### Calculated mean nearest-neighbour distance and band gap of crystals of space group P2_1 that contain selenium

The table below lists the mean nearest-neighbour distance and band gap of 8 crystals of space group P2_1 that contain selenium, as I calculated them with PBEsol in VASP. The column with the mean atomic mass is taken from the formula, not from the calculations.

| crystal | mean atomic mass (u) | mean nearest-neighbour distance (Å) | band gap (eV) |
|---|---|---|---|
| Pd2Bi2TeSe | 139.6 | 2.680 | 0.00 |
| WMoSe6 | 94.2 | 2.388 | 0.00 |
| In4Se3S | 91.0 | 2.598 | 0.41 |
| Pd2TeSe2S | 88.4 | 2.368 | 0.67 |
| AlInAg2Se4 | 84.2 | 2.459 | 0.00 |
| Co2SbAsSe2 | 78.7 | 2.382 | 0.38 |
| GaAsP2Se6 | 68.0 | 2.296 | 0.42 |
| Cu4SeSO2 | 49.7 | 2.048 | 0.00 |

Where the mean nearest-neighbour distance is larger, the mean atomic mass tends to be higher too. One deviation concerns In4Se3S and WMoSe6: with 2.598 Å against 2.388 Å, In4Se3S has the larger mean nearest-neighbour distance, yet its mean atomic mass, 91.0 u, is lower than the 94.2 u of WMoSe6. The mean nearest-neighbour distance ranges from 2.048 Å for Cu4SeSO2 to 2.680 Å for Pd2Bi2TeSe.

The band gaps here come from PBEsol, which usually gives smaller values than measurements do. These results say nothing about whether each crystal can be made. Some of the crystals have so far been described only on paper.